We calculated the ionisation energy and minimum direct gap of 7 films that contain indium with r2SCAN, using VASP. The results are given in the table.

| crystal | crystal structure | film | ionisation energy (eV) | minimum direct gap (eV) |
|---|---|---|---|---|
| Al2InSb2As(010) | Cm | 6.6 Å | 5.1 | 0.811 |
| AlIn2Sb3(100) | I-4m2 | 6.8 Å | 4.9 | 0.871 |
| GaIn4As5(11-20) | R3m | 6.4 Å | 5.2 | 1.018 |
| AlIn2P3(010) | Cc | 10.5 Å | 5.5 | 1.867 |
| AlInAsP(100) | Pmn2_1 | 4.1 Å | 5.8 | 2.206 |
| Al2InAs3(11-20) | P3m1 | 4.1 Å | 5.8 | 2.315 |
| AlInP2(11-20) | R3m | 4.0 Å | 6.0 | 2.512 |

The ionisation energy and the minimum direct gap tend to rise together. Compare Al2InSb2As(010) and AlIn2Sb3(100). The ionisation energy is 5.1 eV for Al2InSb2As(010) and 4.9 eV for AlIn2Sb3(100). The minimum direct gap of Al2InSb2As(010), 0.811 eV, is nevertheless smaller than that of AlIn2Sb3(100), 0.871 eV. Averaged over the 3 crystals that contain phosphorus, the minimum direct gap is 2.195 eV. The other crystals average 1.254 eV.